# Calculated maximum gap near the Fermi level and change in volume per atom of point defects in crystals that contain selenium

The following table holds calculated maximum gap near the Fermi level and change in volume per atom for 11 point defects in crystals that contain selenium. We run all calculations with PBE+D3(BJ) in VASP 6.6.1.

| crystal | crystal structure | defect | max. gap near the Fermi level (eV) | change in volume (%) |
|---|---|---|---|---|
| AlAsSe2S2 | P-4 | Si-doped, cell of 24 atoms | 1.2 | −2.86 |
| HfSe2 | CdI2 type | 5.56% Br, −0.75% biaxial strain in the (0001) plane | 0.3 | 0.53 |
| WMoTe2Se2 | Imm2 | 12.5% P | 0.2 | −1.33 |
| MoSeS | R3m | 25% Sb | 0.4 | 0.41 |
| ZrSe2 | CdI2 type | Sb-doped, cell of 27 atoms | 0.2 | 0.04 |
| Mo2TeSe3 | P3m1 | Sc-doped, cell of 24 atoms | 0.4 | 1.26 |
| Se | P3_121 | I-doped, cell of 27 atoms | 0.2 | 1.76 |
| Ga2SeS | R3m | 7.14% Cd | 0.9 | 0.22 |
| ZrSn4Se2S8 | P3m1 | 8.33% Bi | 0.2 | 0.90 |
| SnSeS | P6_3mc | P-doped, +0.75% biaxial strain in the (0001) plane, cell of 24 atoms | 0.3 | −1.99 |
| MgAl2Se2S2 | R-3m | 25% I, −2.4% biaxial strain in the (0001) plane | 1.2 | 1.13 |

In this table, maximum gap near the Fermi level and change in volume per atom show no clear relation. For change in volume per atom, the values run between −2.86 % for Si-doped AlAsSe2S2 and 1.76 % for I-doped Se.